The table lists effective electron masses for 7 crystals that contain indium, calculated with revPBE in Quantum ESPRESSO. Structures were relaxed beforehand with PBEsol. Only the mean atomic mass is not computed here. It is derived from the formula.

```
crystal,mean atomic mass (u),electron mass (mₑ)
ScInN2 (P3m1),47,0.216
Ga5InN6 (Cm),46,0.147
YSc2InN4 (I4/mmm),44,0.328
ScGa2InO6 (R3),40,0.315
YInSi2O7 (C2),34,0.491
Al2GaInO6 (R3),33,0.320
Al2InB2N5 (R3m),26,0.483
```

- Crystals with a higher mean atomic mass mostly have a smaller effective electron mass.
- ScInN2 and Ga5InN6 run against this: ScInN2 has the higher mean atomic mass (47 u against 46 u), yet its effective electron mass is larger, 0.216 mₑ against 0.147 mₑ.
- The effective electron mass spans 0.147 mₑ (Ga5InN6) to 0.491 mₑ (YInSi2O7).
- The mean effective electron mass is 0.261 mₑ among the 3 crystals that contain gallium and 0.380 mₑ among the rest.